Below are the effective electron mass and minimum direct gap of 10 crystals of space group I-4. All values were calculated at the LDA level with GPAW. Before these calculations, the structures were relaxed with a different method, r2SCAN.

```
crystal	electron mass (mₑ)	minimum direct gap (eV)
SnSiO4	0.594	3.4
MgZnSi2As4	0.090	1.0
Ga2HgSe4	0.099	0.9
AlGaCdTe4	0.131	1.4
BeAg2GeS4	0.184	1.3
NaLaHfSnO6	0.638	4.0
Al4SeC2S	0.311	1.4
AlInCdTe4	0.120	1.2
MgCd4S5	0.138	1.2
Ga2CdSe4	0.126	1.3
```

Of the crystals listed, NaLaHfSnO6 has the largest minimum direct gap, at 4.0 eV, while Ga2HgSe4 has the smallest, at 0.9 eV. Crystals with a larger effective electron mass tend to have a larger minimum direct gap as well, although the trend is not strict. One departure from the trend: BeAg2GeS4 has a larger effective electron mass than AlGaCdTe4 (0.184 mₑ versus 0.131 mₑ), while its minimum direct gap is smaller (1.3 eV versus 1.4 eV).

Whether each of these crystals can be synthesised is not something these calculations reveal, and some of them exist only on paper.